The table lists elastic constant C44, lattice parameter a, elastic constant C12 and maximum zone-centre phonon frequency without LO shift for 8 crystals of space group I-4m2. We compute every value with PET-OMAD-S, running UPET.

| crystal | C44 (GPa) | a (Å) | C12 (GPa) | max. phonon at Γ, no LO shift (cm⁻¹) |
|---|---|---|---|---|
| Zn2CdO3 | 39.5 | 3.3142 | 82.4 | 504.0 |
| AlB2SbP2 | 81.0 | 3.5347 | 37.0 | 642.6 |
| Zn4CdS5 | 39.9 | 3.8402 | 35.8 | 328.5 |
| Zn2CdS3 | 36.9 | 3.8785 | 35.3 | 314.0 |
| Zn2CdSe3 | 31.0 | 4.0716 | 29.4 | 214.7 |
| AlIn2As2P | 38.7 | 4.1549 | 27.7 | 348.5 |
| AlIn2As3 | 36.6 | 4.2015 | 27.4 | 337.6 |
| Ga2InSbAs2 | 37.6 | 4.2050 | 22.2 | 232.2 |

AlB2SbP2 has the highest elastic constant C44 in the table, 81.0 GPa, and Zn2CdSe3 has the lowest, 31.0 GPa. If we compare any two crystals, the one with the higher maximum zone-centre phonon frequency without LO shift most often has the higher elastic constant C44 as well.

Compare AlIn2As2P with Zn4CdS5. With 348.5 cm⁻¹ against 328.5 cm⁻¹, AlIn2As2P has the higher maximum zone-centre phonon frequency without LO shift, yet its elastic constant C44 of 38.7 GPa comes out lower than the 39.9 GPa we find for Zn4CdS5. Among these crystals, 3 contain aluminium. Their elastic constant C44 averages 52.1 GPa, compared with 37.0 GPa for the others. The elastic constant C44 decreases all the way along this series, where only one element moves down its group: Zn2CdO3 39.5 GPa, Zn2CdS3 36.9 GPa, Zn2CdSe3 31.0 GPa.